Below are 7 crystals that contain europium with their density, volume per atom and formation energy, each calculated with MACE-MPA-0 using MACE.

\begin{tabular}{lrrrr}
\hline
crystal & structure & density (g/cm³) & volume per atom (Å³) & formation energy (eV/atom) \\
\hline
EuZnS2 & R-3m & 5.6 & 20.951 & -1.2505 \\
EuZnTe2 & R-3m & 6.6 & 29.801 & -0.8567 \\
EuZnSe2 & R-3m & 6.5 & 24.035 & -1.1628 \\
Eu2Al3Ga & R-3m & 5.8 & 21.757 & -0.4508 \\
EuZn2P2 & P-3m1 & 5.8 & 19.832 & -0.7479 \\
EuAlGe & P-6m2 & 5.9 & 23.572 & -0.5566 \\
EuZn2As2 & P-3m1 & 6.5 & 22.082 & -0.6974 \\
\hline
\end{tabular}

In this table, EuZnTe2 has the highest density, at 6.6 g/cm³, and EuZnS2 the lowest, at 5.6 g/cm³. As a rule, the density is higher where the volume per atom is larger, with some exceptions. Compare EuZnS2 and EuZn2P2. The volume per atom is larger for EuZnS2 (20.951 Å³ against 19.832 Å³), but the density of EuZnS2 is lower (5.6 g/cm³ against 5.8 g/cm³), contrary to the trend. The density follows from two numbers: the mean atomic mass and the volume per atom. Their ratio, in u per Å³, times 1.6605 gives the density in g/cm³. Along EuZnS2 5.6 g/cm³, EuZnSe2 6.5 g/cm³, EuZnTe2 6.6 g/cm³, where one element moves down its group and the rest stays the same, the density goes up at every step.